We calculated the change in volume per atom, maximum gap near the Fermi level and distance to the site's neighbours of 12 point defects in crystals that contain lead. The calculations used PBEsol and were run in Quantum ESPRESSO 7.5.

| crystal | crystal structure | defect | change in volume (%) | max. gap near the Fermi level (eV) | mean distance to neighbours (Å) |
|---|---|---|---|---|---|
| PbTiO3 | P4mm | 16.7% Sc | 2.33 | 1.91 | 2.04 |
| SiPbC2 | P3m1 | Al-doped, cell of 48 atoms | 0.18 | 0.21 | 2.07 |
| Cu2GePbS4 | I-4 | 25% Pt, −1.2% biaxial strain in the (001) plane | -2.29 | 0.40 | 2.45 |
| AlPbS2F | P4/mmm | 16.7% O | 0.35 | 0.57 | 1.77 |
| BaPbS2 | R-3m | Sb-doped, cell of 28 atoms | 1.77 | 1.26 | 3.20 |
| MgPbSeS | R3m | 14.3% Cl | -0.41 | 0.75 | 2.94 |
| Pb2TeS | R-3m | Cl-doped, cell of 28 atoms | 0.88 | 0.48 | 3.15 |
| Zr2TiPb3O9 | Pm | 11.1% P | 7.72 | 0.60 | 2.77 |
| Pb3SeS2 | P-3m1 | 8.33% Sb | -0.62 | 0.24 | 2.86 |
| CdPbSeS | R3m | Zn-doped, cell of 28 atoms | -1.25 | 0.42 | 2.65 |
| ZrTiPb2O6 | P4mm | Cu-doped, cell of 30 atoms | 0.38 | 0.40 | 1.97 |
| PbF2 | fluorite | Cl-doped, cell of 24 atoms | 4.65 | 4.02 | 2.74 |

At the top of the range in maximum gap near the Fermi level is Cl-doped PbF2, with 4.02 eV. At the bottom is Al-doped SiPbC2, with 0.21 eV. Crystals with a larger maximum gap near the Fermi level mostly have a larger change in volume per atom as well.

MgPbSeS with 14.3% Cl and Cl-doped Pb2TeS break the tendency. With 0.75 eV, MgPbSeS with 14.3% Cl has a larger maximum gap near the Fermi level than Cl-doped Pb2TeS, which has 0.48 eV. Yet the change in volume per atom of MgPbSeS with 14.3% Cl, -0.41 %, is smaller than that of Cl-doped Pb2TeS, 0.88 %. Likewise, Zn-doped CdPbSeS and Al-doped SiPbC2 run against the tendency. For Zn-doped CdPbSeS, the maximum gap near the Fermi level is 0.42 eV and the change in volume per atom is -1.25 %. For Al-doped SiPbC2, the values are 0.21 eV and 0.18 %. So Zn-doped CdPbSeS has the larger maximum gap near the Fermi level but the smaller change in volume per atom.